# Calculated density of states near the Fermi level and Fermi velocity of crystals that contain nickel

Using VASP with revTPSS, I obtained the density of states near the Fermi level and Fermi velocity of 16 crystals that contain nickel, listed in the table below. Prior to these calculations, the crystal structures were relaxed with PBE. The mean atomic mass in the table is not a result of the calculations but follows directly from the chemical formula.

```
crystal  structure  mean atomic mass (u)  DOS within 0.2 eV of the Fermi level (states/eV per atom)  mean Fermi velocity (×10⁵ m/s)
NiCuSn2      P-3m1                 89.91                                                       0.40                           8.598
NiAgSn2      P-3m1                101.00                                                       0.43                           7.800
NiAuSn2      P-3m1                123.27                                                       0.45                           7.409
NiPdSn2      P-3m1                100.63                                                       0.52                           7.226
NiTe     NiAs type                 93.15                                                       0.63                           4.765
TaNi3       I4/mmm                 89.26                                                       0.39                           4.261
NiRu     CsCl type                 79.88                                                       1.15                           4.258
LuNiC2        Amm2                 64.42                                                       0.27                           3.977
NiRu          R-3m                 79.88                                                       1.32                           3.687
FeNi          C2/m                 57.27                                                       0.82                           3.236
NiPdPt2       Pmmm                138.82                                                       1.35                           2.907
AlCoNi        P3m1                 48.20                                                       1.00                           2.824
FeCoNi        I4mm                 57.82                                                       1.00                           2.778
VNi3        I4/mmm                 56.76                                                       0.68                           2.679
NiCu          C2/m                 61.12                                                       1.06                           2.450
Fe2CoNi      P-6m2                 57.33                                                       1.13                           2.373
```

NiCuSn2 has the highest Fermi velocity in the table, at 8.598 ×10⁵ m/s, while the lowest Fermi velocity, 2.373 ×10⁵ m/s, belongs to Fe2CoNi. In general, the mean atomic mass is higher where the Fermi velocity is higher, though not in every case. This does not hold for NiCuSn2 and NiPdPt2. Although the Fermi velocity of NiCuSn2 is higher (8.598 ×10⁵ m/s compared with 2.907 ×10⁵ m/s), its mean atomic mass of 89.91 u is lower than the 138.82 u of NiPdPt2. I find a mean Fermi velocity of 7.758 ×10⁵ m/s for the 4 crystals that contain tin, and 3.350 ×10⁵ m/s for the rest. The Fermi velocity falls steadily as one element is replaced by the next heavier member of its group (NiCuSn2 8.598 ×10⁵ m/s, NiAgSn2 7.800 ×10⁵ m/s, NiAuSn2 7.409 ×10⁵ m/s).